# Crystals of space group Fd-3m that contain silicon and their formation energy and lattice parameter a

The table below lists the formation energy and lattice parameter a of 8 crystals of space group Fd-3m that contain silicon, as calculated with MACE-MPA-0 in MACE 0.3.16.

```
crystal,formation energy (eV/atom),a (Å)
Si3Sb4,0.320,11.4362
Si3As4,0.112,10.4689
Si3P4,-0.016,9.8879
FeCoSi4,-0.391,10.7678
Si3N4,-1.017,7.8129
Si2Bi2O7,-2.023,9.9433
SiO2,-2.971,7.4588
Lu2Si2O7,-3.312,9.5482
```

A larger lattice parameter a is usually accompanied by a higher formation energy in this table. Not every crystal fits. FeCoSi4 has a larger lattice parameter a than Si3As4 (10.7678 Å against 10.4689 Å), but a lower formation energy (-0.391 eV/atom against 0.112 eV/atom). The formation energy is highest for Si3Sb4, with 0.320 eV/atom, and lowest for Lu2Si2O7, with -3.312 eV/atom. A similar lattice parameter a does not imply a similar formation energy: Si3P4 and Si2Bi2O7 have lattice parameters a of 9.8879 Å and 9.9433 Å but formation energies of -0.016 eV/atom and -2.023 eV/atom. Averaged over the 3 crystals that contain oxygen, the formation energy is -2.769 eV/atom. For the remaining crystals the average is -0.198 eV/atom.